### A table of formation energy, density and band gap for crystals of space group C2

For 9 crystals of space group C2, the formation energy, density and band gap were calculated with PBEsol using the unnamed plane-wave code, and the results are given below.

```
crystal       formation energy (eV/atom)  density (g/cm³)  band gap (eV)
Ca3Mg3N4                          −0.757             2.77            0.7
Ge3Sn3N8                           0.086             6.30            0.6
Ti4Ni5SiGe2                       −0.448             6.95            0.0
Nb3AsP2                           −0.984             7.15            0.0
Nb4P4SeS3                         −0.916             5.76            0.0
Si2Ge5Sn2Pb                        0.095             5.57            0.0
SnPbSeS                           −0.496             6.96            0.0
Ti3MoSi2C6                         0.070             4.25            0.0
AlGaCu2Se2O2                      −0.927             5.48            0.0
```

Si2Ge5Sn2Pb has the highest formation energy in the table, 0.095 eV/atom, and Nb3AsP2 has the lowest, −0.984 eV/atom. For these crystals, knowing the formation energy says little about the density. Grouping the crystals shows that the 3 which contain germanium reach a mean formation energy of −0.089 eV/atom, against −0.668 eV/atom for the others.

PBEsol usually gives band gaps that are smaller than the measured values. Calculations of this kind cannot tell whether every crystal in this list can actually be made. Some are known only on paper.